## Table of mean nearest-neighbour distance and minimum direct gap: crystals of space group I-4m2

SIESTA 5.4.2 calculations with vdW-DF-C09 gave the mean nearest-neighbour distance and minimum direct gap of the 9 crystals of space group I-4m2 set out in the table.

| crystal | mean nearest-neighbour distance (Å) | minimum direct gap (eV) |
|---|---|---|
| TiSnS4 | 2.43 | 0.3 |
| GaIn2AsP2 | 2.50 | 0.4 |
| AlIn2AsP2 | 2.50 | 0.9 |
| Zn3TeSe2 | 2.51 | 1.0 |
| Si4SnC5 | 1.94 | 1.2 |
| VInSi2O8 | 1.71 | 1.2 |
| MgZn2Te3 | 2.70 | 1.5 |
| Si4GeC5 | 1.91 | 1.5 |
| Mg3TeSe2 | 2.64 | 2.2 |

Minimum direct gap and mean nearest-neighbour distance do not appear to be connected in any clear way across these crystals. The mean nearest-neighbour distance is largest for MgZn2Te3 (2.70 Å) and smallest for VInSi2O8 (1.71 Å).